# Computed density, minimum optical phonon frequency and mean nearest-neighbour distance of crystals of space group P4/mmm that contain nitrogen

Listed here are 11 crystals of space group P4/mmm that contain nitrogen together with their density, minimum optical phonon frequency and mean nearest-neighbour distance. The calculations used PET-MAD-S 1.6 as implemented in UPET. Mean atomic masses come straight from the formulas, not from the calculations.

```
crystal    density (g/cm³)  mean atomic mass (u)  min. optical phonon at Γ (cm⁻¹)  mean nearest-neighbour distance (Å)
Sc2BN3               3.813                 23.79                           -687.5                               1.8787
RbN3                 2.695                 31.87                            102.6                               1.6580
GaInB2N4             5.888                 32.77                           -705.1                               1.8099
Al2AsN               4.366                 35.72                           -344.2                               2.3577
Sc3InN4              5.456                 38.21                            130.0                               2.2319
CsMg4AsN2            3.468                 41.63                             23.1                               2.3980
K2CaIN               2.846                 51.84                            -63.9                               2.8013
TaVCN               10.729                 64.48                           -171.0                               2.1442
TaRuCN              12.298                 77.01                           -140.4                               2.1664
CaAg2IN              6.451                 79.34                             67.4                               2.4908
InBiN2               9.921                 87.95                           -159.4                               2.4485
```

As a rule, the entries with a larger mean nearest-neighbour distance are also those with a higher mean atomic mass. Compare Al2AsN with TaVCN. Al2AsN has the larger mean nearest-neighbour distance, 2.3577 Å against 2.1442 Å, and still its mean atomic mass of 35.72 u is lower than the 64.48 u of TaVCN. Mean nearest-neighbour distance ranges from 1.6580 Å for RbN3 up to 2.8013 Å for K2CaIN. A negative phonon frequency in this table marks an imaginary mode, and such a mode shows that the structure is not stable in this form.